# Calculated surface energy and mean nearest-neighbour distance for films with (110) faces

This table holds surface energy and mean nearest-neighbour distance for 6 films with (110) faces. The values come from SevenNet-l3i5 calculations run in SevenNet 0.13.0.

```
crystal        crystal structure    film  surface energy (J/m²)  mean nearest-neighbour distance (Å)
NiPt(110)                 P4/mmm   9.6 Å                  1.963                                 2.62
Ta2NbRu3(110)             P4/mmm   8.7 Å                  1.812                                 2.63
HfRu(110)              CsCl type  13.6 Å                  1.741                                 2.76
TiFe2Sn(110)             Heusler  10.5 Å                  1.226                                 2.51
Ca3BN3(110)               P4/mmm  10.1 Å                  0.527                                 1.90
ZnHgO2(110)                 Cmmm  12.2 Å                  0.212                                 2.03
```

There is a tendency for the mean nearest-neighbour distance to be larger in crystals whose surface energy is higher. The tendency does not hold for NiPt(110) and HfRu(110). The surface energy of NiPt(110) is higher, at 1.963 J/m² against 1.741 J/m², but its mean nearest-neighbour distance is smaller: 2.62 Å against 2.76 Å. NiPt(110) tops the table in surface energy with 1.963 J/m², while ZnHgO2(110) comes last with 0.212 J/m².